Crystals of three elements: Fermi velocity and density of states near the Fermi level

These are calculated values, not measured ones: Fermi velocity and density of states near the Fermi level for 14 crystals of three elements, computed with PBEsol using GPAW. These runs start from structures that had already been relaxed with r2SCAN. The mean atomic mass column needs no calculation, since it is fixed by the formula.

```
crystal,structure,mean atomic mass (u),mean Fermi velocity (×10⁵ m/s),DOS within 0.2 eV of the Fermi level (states/eV per atom)
HfGa2Ag,P4/mmm,106.45,7.118,0.3
GaInSb2,R-3m,107.02,8.984,0.6
TiMoSi,half-Heusler,57.30,2.207,0.9
TiVSi2,Pmmm,38.74,3.772,0.7
Cd2SbBr,R-3m,106.62,7.011,0.3
Hg2TeS,P4/mmm,140.21,6.513,0.5
TaWMo2,P2/m,139.17,7.367,0.4
MoSiC2,P3m1,37.01,3.348,0.3
MnCo2Ge,Heusler,61.36,4.893,0.3
Ti2SeS,Imm2,51.69,2.409,0.2
SrAlSi,P-6m2,47.56,5.819,0.4
ZnPbTe2,R-3m,131.94,5.643,0.2
TaVC2,P-6m2,63.98,4.402,0.6
V2SeS,Imm2,53.23,2.996,0.9
```

The extremes of the Fermi velocity are GaInSb2 at 8.984 ×10⁵ m/s and TiMoSi at 2.207 ×10⁵ m/s. There is a tendency for the Fermi velocity to be higher where the mean atomic mass is higher. An exception to this is TiMoSi compared with TiVSi2. Its mean atomic mass is higher (57.30 u against 38.74 u), and still its Fermi velocity (2.207 ×10⁵ m/s) is lower than that of TiVSi2 (3.772 ×10⁵ m/s). For the 3 crystals that contain titanium, the mean Fermi velocity comes to 2.796 ×10⁵ m/s, compared with 5.827 ×10⁵ m/s for all other entries.